We calculated the elastic constant C11, elastic constant C44 and elastic constant C12 of 13 crystals that contain gallium with LDA, using CP2K. The results are collected in the table.

\begin{tabular}{lrrr}
\hline
crystal & C11 (GPa) & C44 (GPa) & C12 (GPa) \\
\hline
GaN (wurtzite) & 360 & 95 & 135 \\
GaBP2 (R3m) & 219 & 76 & 54 \\
AlGaO3 (cubic perovskite) & 301 & 72 & 134 \\
AlGa4As5 (I-4) & 125 & 58 & 43 \\
GaAl3As4 (P-43m) & 114 & 56 & 54 \\
GaIn2AsP2 (I-4m2) & 127 & 46 & 31 \\
Al2GaAs3 (P3m1) & 141 & 39 & 45 \\
Al2GaIn3P6 (P3m1) & 139 & 36 & 50 \\
GaAlSb2 (R3m) & 106 & 29 & 34 \\
GaIn2SbP2 (P3m1) & 117 & 29 & 43 \\
Ga4TeSeS2 (P3m1) & 103 & 11 & 28 \\
GaB3P2N2 (P-6m2) & 371 & 9 & 272 \\
Ga4TeSe2S (P3m1) & 99 & 9 & 26 \\
\hline
\end{tabular}

On the whole, the elastic constant C11 tended to be higher where the elastic constant C12 was higher. The trend did not hold for GaAl3As4 and GaIn2AsP2: GaAl3As4 had the higher elastic constant C12 (54 GPa, against 31 GPa for GaIn2AsP2), but its elastic constant C11, 114 GPa, was lower than that of GaIn2AsP2, 127 GPa.